## Net spin moment per atom and maximum zone-centre phonon frequency without LO shift of crystals of two elements from calculation

The table below lists 8 crystals of two elements together with their net spin moment per atom and maximum zone-centre phonon frequency without LO shift, all of which were calculated with PBEsol in GPAW 26.7.0.

```
crystal    structure  net moment per atom (μB)  max. phonon at Γ, no LO shift (cm⁻¹)
CrH2        fluorite                     0.220                                  1409
CrC        rock salt                     0.322                                   493
Co2Pd      CdI2 type                     1.251                                   300
CoCu            Pmmn                     0.762                                   286
ZnFe       CsCl type                     0.973                                   276
Ni3Au     Cu3Au type                     0.407                                   264
ScV        CsCl type                     1.658                                   242
MnSe     zinc blende                     2.435                                   212
```

On the whole, the net spin moment per atom and the maximum zone-centre phonon frequency without LO shift move in opposite directions: where the net spin moment per atom is larger, the maximum zone-centre phonon frequency without LO shift is mostly lower, with some exceptions. Compare Co2Pd with Ni3Au: Co2Pd has the larger net spin moment per atom, 1.251 μB against 0.407 μB, while its maximum zone-centre phonon frequency without LO shift of 300 cm⁻¹ is higher than the 264 cm⁻¹ of Ni3Au. MnSe stands out with a net spin moment per atom of 2.435 μB, the largest in the table, while the net spin moment per atom of CrH2, at 0.220 μB, is the smallest.